The table below gives the lattice parameter a, formation energy and minimum optical phonon frequency for 7 crystals of the Cu3Au type, all of them calculated with MACE-MPA-0 in MACE 0.3.16.

<table>
<tr><th>crystal</th><th>a (Å)</th><th>formation energy (eV/atom)</th><th>min. optical phonon at Γ (cm⁻¹)</th></tr>
<tr><td>Ag3Pd</td><td>4.1008</td><td>-0.060</td><td>107</td></tr>
<tr><td>Ta3Ni</td><td>3.9889</td><td>0.047</td><td>64</td></tr>
<tr><td>ZrAl3</td><td>4.0934</td><td>-0.471</td><td>196</td></tr>
<tr><td>Zn3Au</td><td>3.9460</td><td>-0.125</td><td>56</td></tr>
<tr><td>GaIr3</td><td>3.8817</td><td>-0.082</td><td>56</td></tr>
<tr><td>AlIr3</td><td>3.8660</td><td>-0.350</td><td>65</td></tr>
<tr><td>InIr3</td><td>3.9826</td><td>0.120</td><td>66</td></tr>
</table>

Across this set, the formation energy does not follow the lattice parameter a in any clear way. The formation energy ranges from -0.471 eV/atom for ZrAl3 to 0.120 eV/atom for InIr3.